### Crystals of space group I4/mcm that contain iridium: lattice parameter a and density

The 6 crystals of space group I4/mcm that contain iridium in the table come with their lattice parameter a and density. These are r2SCAN results from the unnamed code. The column for mean atomic mass comes from the formula alone.

| crystal | a (Å) | mean atomic mass (u) | density (g/cm³) |
|---|---|---|---|
| Al5Ir | 6.420 | 54.52 | 5.456 |
| Zr2Ir | 6.504 | 124.89 | 10.182 |
| In2Ir | 6.440 | 140.62 | 11.630 |
| CuIr2 | 6.147 | 149.33 | 18.227 |
| Ir3Ge | 5.282 | 162.32 | 18.885 |
| Hf2Ir | 6.439 | 183.07 | 15.325 |

Crystals with a higher density mostly have a smaller lattice parameter a. In2Ir and Al5Ir go against this tendency. In2Ir has the higher density (11.630 g/cm³ against 5.456 g/cm³), but its lattice parameter a is larger (6.440 Å against 6.420 Å). Of all entries, Zr2Ir has the largest lattice parameter a, 6.504 Å. Ir3Ge has the smallest one, 5.282 Å.